**Maximum atomic spin moment and gap between filled and empty levels of point defects in crystals that contain oxygen**

Listed below are 18 point defects in crystals that contain oxygen with their maximum atomic spin moment and gap between filled and empty levels, as calculated with r2SCAN+rVV10 in the unnamed code. Structural relaxation had been carried out earlier with a different method, PBEsol.

| crystal | crystal structure | defect | max. spin moment of an atom (μB) | gap between filled and empty levels (eV) |
|---|---|---|---|---|
| Mg3MnO4 | C2/m | Mg-on-Mn antisite, cell of 32 atoms | 4.2 | 2.439 |
| MnSeO4 | Cmcm | Mn vacancy, cell of 35 atoms | 4.0 | 0.000 |
| V2Mn2O7 | C2/m | Mn interstitial, cell of 34 atoms | 3.9 | 0.061 |
| Ti2CoNiO6 | R3 | Ti vacancy (site 2 of 2), cell of 39 atoms | 2.8 | 0.741 |
| KAgO | I4/mmm | Co-doped, cell of 36 atoms | 1.7 | 0.684 |
| MgZnCdO3 | Cm | Ni-doped, cell of 36 atoms | 1.6 | 0.000 |
| YNbGe2O8 | I-4 | Ge vacancy (site 1 of 2), cell of 23 atoms | 0.7 | 1.214 |
| LaLuY2O6 | Pm | Y vacancy (4-fold site), cell of 29 atoms | 0.6 | 0.000 |
| Sc2Si2O7 | C2/m | Sc vacancy, cell of 32 atoms | 0.5 | 0.277 |
| ZnAg2O4 | I4_1/amd | Cu interstitial, cell of 29 atoms | 0.4 | 0.000 |
| ZrHfO4 | Pmmn | Ta-doped, cell of 48 atoms | 0.4 | 0.131 |
| MgZn4Cd3O8 | Cm | Zn vacancy (site 1 of 3), cell of 31 atoms | 0.4 | 0.000 |
| ZnSi2SnO7 | C2 | B-doped, cell of 33 atoms | 0.3 | 0.514 |
| WPbO4 | I4_1/a | P-doped, cell of 24 atoms | 0.3 | 0.586 |
| ZnCdO2 | Pmn2_1 | Zn vacancy, cell of 31 atoms | 0.3 | 0.000 |
| SiO2 | P6_322 | B-doped, cell of 36 atoms | 0.2 | 0.000 |
| Li2CrO4 | Cmcm | Li vacancy (6-fold site), cell of 27 atoms | 0.2 | 0.000 |
| Li3AsO4 | Pmn2_1 | F-doped, cell of 32 atoms | 0.1 | 1.280 |

The maximum atomic spin moment of a crystal here gave no useful indication of its gap between filled and empty levels.